### Crystals of space group I-4m2 that contain nitrogen: volume per atom, formation energy and density

The following table contains calculated values of volume per atom, formation energy and density for 18 crystals of space group I-4m2 that contain nitrogen. The calculations were carried out in CP2K 2026.2 with PBE. The mean atomic mass is not calculated in the same way as the other columns. It is obtained from the formula alone.

```
crystal      volume per atom (Å³)  formation energy (eV/atom)  density (g/cm³)  mean atomic mass (u)
Al2GaN3                    11.038                     -1.1186              4.2                    28
YAl2Ga4AsN8                12.858                     -0.5284              4.9                    38
HfSeSN2                    15.979                     -0.1536              6.6                    64
AlGa2In2N5                 13.246                     -0.3937              5.8                    47
Y2AlGa2N5                  14.070                     -0.9165              4.9                    41
ZrSeSN2                    16.371                     -0.0906              4.7                    46
YAl2Ga4SbN8                13.276                     -0.4868              5.1                    41
ZrHf2TiN4                  11.353                     -1.7800             10.1                    69
YScAl2Ga4N8                12.678                     -0.8907              4.7                    36
AlGa2As2N                  19.248                     -0.1725              4.7                    55
Al2InN3                    12.307                     -0.8656              4.7                    35
AlGaAsN                    16.658                     -0.3217              4.6                    46
GaIn4As4N                  25.529                     -0.0999              5.5                    84
Al2InAs2N                  19.749                     -0.3141              4.7                    55
Hf2TiNbN4                  10.985                     -1.6070             10.5                    69
Al2GaP2N                   16.829                     -0.6122              3.3                    33
ScAl2N3                    11.895                     -1.4391              3.3                    23
TiSeSN2                    14.778                      0.0375              4.2                    37
```

When the crystals are compared in pairs, the one with the higher mean atomic mass usually also has the higher density. The trend does not hold everywhere. Compared with YAl2Ga4SbN8, AlGa2As2N has a higher mean atomic mass (55 u against 41 u), but its density is lower (4.7 g/cm³ against 5.1 g/cm³). Although the atoms of AlGa2As2N are heavier, it is the less dense of the two. This is explained by the room they take up: the volume per atom is 19.248 Å³ for AlGa2As2N, compared with 13.276 Å³ for YAl2Ga4SbN8. The series TiSeSN2 4.2 g/cm³, ZrSeSN2 4.7 g/cm³, HfSeSN2 6.6 g/cm³ shows what happens when one element is moved down its group of the periodic table: the density increases at every step. The 3 crystals that contain hafnium have a mean density of 9.1 g/cm³. For the others, a mean of 4.6 g/cm³ is found.